# Crystals of three elements: volume per atom and minimum direct gap

Using CP2K and LDA, the volume per atom and minimum direct gap were calculated for 13 crystals of three elements. The results are tabulated below. Unlike the other columns, the mean atomic mass is obtained from the formula rather than from the calculations.

| crystal | structure | volume per atom (Å³) | mean atomic mass (u) | minimum direct gap (eV) |
|---|---|---|---|---|
| InB7N8 | Amm2 | 9.78 | 18.9 | 0.7 |
| NaNO3 | R-3c | 11.37 | 17.0 | 3.3 |
| ScInN2 | Pmc2_1 | 14.47 | 46.9 | 2.3 |
| Cd4Te3Se | Pmm2 | 31.96 | 113.9 | 0.5 |
| Al3InAs4 | P-43m | 23.51 | 61.9 | 1.4 |
| AlB2P3 | Cmcm | 17.20 | 23.6 | 0.7 |
| Zn3SeS2 | I-4m2 | 19.70 | 56.5 | 1.7 |
| NaInBr4 | P3m1 | 26.21 | 76.2 | 0.2 |
| Na2GeO3 | Cmc2_1 | 13.14 | 27.8 | 3.5 |
| Mg7Te6Se | R-3m | 25.02 | 72.5 | 0.8 |
| ZnHgS2 | P3m1 | 21.53 | 82.5 | 0.3 |
| Al2InP3 | I-4m2 | 21.51 | 43.6 | 1.7 |
| Bi4Te3S3 | Cm | 28.50 | 131.5 | 0.3 |

The minimum direct gap is largest for Na2GeO3 and smallest for NaInBr4, with values of 3.5 eV and 0.2 eV respectively. There is a general tendency for the mean atomic mass to decrease as the minimum direct gap increases, with some departures from it. ScInN2 and InB7N8 run counter to this tendency. ScInN2 has the larger minimum direct gap of the two, 2.3 eV against 0.7 eV, but a higher mean atomic mass, 46.9 u against 18.9 u. Likewise, Zn3SeS2 has a larger minimum direct gap than AlB2P3 (1.7 eV and 0.7 eV, respectively), but a higher mean atomic mass (56.5 u and 23.6 u). The 3 crystals that contain sodium have a mean minimum direct gap of 2.3 eV, compared with 1.0 eV for the others. With LDA, volumes usually come out slightly smaller than measured, and densities correspondingly slightly too high.